### Maximum atomic spin moment, density, band gap and mean nearest-neighbour distance across crystals that contain oxygen

For 9 crystals that contain oxygen the table gives maximum atomic spin moment, density, band gap and mean nearest-neighbour distance, each value calculated at the r2SCAN level with VASP.

```
crystal     structure  max. spin moment of an atom (μB)  density (g/cm³)  band gap (eV)  mean nearest-neighbour distance (Å)
Na3MnAsCO7     P2_1/m                              4.54             3.34           2.04                                 1.75
MnCuO2            P-1                              3.70             5.45           0.88                                 1.85
NaFeO2           R-3m                              4.12             4.38           0.81                                 2.13
Ta2FeO6      P4_2/mnm                              3.67             8.19           0.69                                 1.99
YFeO3        P6_3/mmc                              4.12             5.06           0.24                                 2.01
Hf2TiWO8         Pmmm                              1.38             8.42           0.00                                 2.02
MgTi2O4        spinel                              0.81             4.03           0.00                                 1.98
Ti2CoO4        spinel                              2.44             4.80           0.00                                 1.98
SrCaRu2O6      P4/mmm                              1.48             5.87           0.00                                 2.12
```

Of the crystals here, 3 contain titanium. Their mean band gap is 0.00 eV, against 0.78 eV for the others. There is a tendency here: where the band gap is larger, the maximum atomic spin moment is usually larger too. An exception is MnCuO2: its band gap is larger than that of YFeO3 (0.88 eV against 0.24 eV), yet its maximum atomic spin moment is smaller (3.70 μB against 4.12 μB).